This table collects 10 single layers together with their electron affinity, ionisation energy and band gap. The values come from calculations with PBEsol, run in SIESTA 5.4.2. Keep in mind that the structures were first relaxed with rev-vdW-DF2, and only then were the values calculated with another method.

| crystal | electron affinity (eV) | ionisation energy (eV) | band gap (eV) |
|---|---|---|---|
| FeCl3 | 6.767 | 7.1 | 0.33 |
| MoO3 | 6.594 | 8.1 | 1.53 |
| TiNiCl6 | 5.621 | 6.9 | 1.26 |
| NiSnBr6 | 5.180 | 6.4 | 1.18 |
| GeSnSe2 | 4.059 | 4.9 | 0.82 |
| MoSe2 | 3.925 | 5.5 | 1.53 |
| MoTe2 | 3.778 | 4.9 | 1.10 |
| GeSnS3 | 3.750 | 5.5 | 1.78 |
| SnSe | 3.522 | 4.5 | 0.94 |
| BN | 1.445 | 6.0 | 4.55 |

The largest electron affinity belongs to FeCl3 (6.767 eV), and the smallest to BN (1.445 eV). Crystals with a higher ionisation energy mostly have a larger electron affinity as well. BN and GeSnSe2 go against this. With 6.0 eV, BN has the higher ionisation energy (for GeSnSe2 it is 4.9 eV), but the electron affinity of BN, 1.445 eV, is smaller than that of GeSnSe2, 4.059 eV.